## Crystals that contain iron: density of states near the Fermi level and volume per atom

Here we have 12 crystals that contain iron, and the table gives their density of states near the Fermi level and volume per atom as we calculate them with SCAN in VASP.

| crystal | structure | DOS within 0.2 eV of the Fermi level (states/eV per atom) | volume per atom (Å³) |
|---|---|---|---|
| FeCo2Pt | C2/m | 0.7 | 12.54 |
| V6FeAu | Pm-3 | 0.9 | 13.07 |
| CaFe2As2 | I4/mmm | 0.4 | 15.90 |
| BaFe2AsP | I4mm | 0.5 | 18.39 |
| FeRh | CsCl type | 0.8 | 13.14 |
| Fe7Ru | P-6m2 | 1.1 | 10.27 |
| Fe2CoNi4Pd | Pmmm | 0.4 | 11.32 |
| FeCo2Ni | C2/m | 0.7 | 10.98 |
| FePd3 | Cu3Au type | 0.6 | 14.19 |
| FeCoB | Fmmm | 0.5 | 8.74 |
| BaFe2As2 | I4/mmm | 0.6 | 19.21 |
| FeB4 | Pnnm | 0.3 | 7.07 |

We find no clear link between volume per atom and density of states near the Fermi level across this table. Among these crystals, 3 contain arsenic. Their volume per atom averages 17.83 Å³, compared with 11.26 Å³ for the others. The volume per atom runs from 7.07 Å³ for FeB4 up to 19.21 Å³ for BaFe2As2.